This memo reports defect formation energy, outward shift of the neighbours, maximum shift of a host atom and density of states near the Fermi level for 6 point defects in crystals that contain aluminium. All values come from PBE calculations in VASP.

```
crystal      crystal structure                                                            defect  defect formation energy (eV)  mean outward shift of neighbours (Å)  max. shift of a host atom (Å)  DOS within 0.4 eV of the Fermi level (states/eV per atom)
Al7Cu                     R-3m                        Al vacancy (site 3 of 4), cell of 31 atoms                         0.746                                 -0.03                          0.074                                                       0.39
Al2Cu                   I4/mcm                               Al-on-Cu antisite, cell of 24 atoms                         0.306                                  0.07                          0.092                                                       0.31
Zr4AlGaC2                P-6m2                                      Ga vacancy, cell of 31 atoms                         2.443                                  0.00                          0.108                                                       0.46
Al3CuPt                   P3m1                                      Pt vacancy, cell of 29 atoms                         3.110                                 -0.06                          0.159                                                       0.23
AlGa5P2N4                 P3m1                 Al-on-P antisite (next to 4 Ga), cell of 36 atoms                         2.107                                  0.05                          0.202                                                       0.10
TaAl6Cu2Mo2                 Cm  Al vacancy (next to 6 Al, 2 Cu, 3 Mo and 1 Ta), cell of 32 atoms                         2.196                                 -0.06                          0.427                                                       0.51
```

Crystals with a larger outward shift of the neighbours mostly have a lower defect formation energy. Compare the Ga vacancy in Zr4AlGaC2 and the Al vacancy in Al7Cu. The outward shift of the neighbours of the Ga vacancy in Zr4AlGaC2 is larger, 0.00 Å against -0.03 Å, yet its defect formation energy of 2.443 eV is higher than the 0.746 eV of the Al vacancy in Al7Cu.

We treat the defects as neutral and take their energies for atoms exchanged with the pure elements.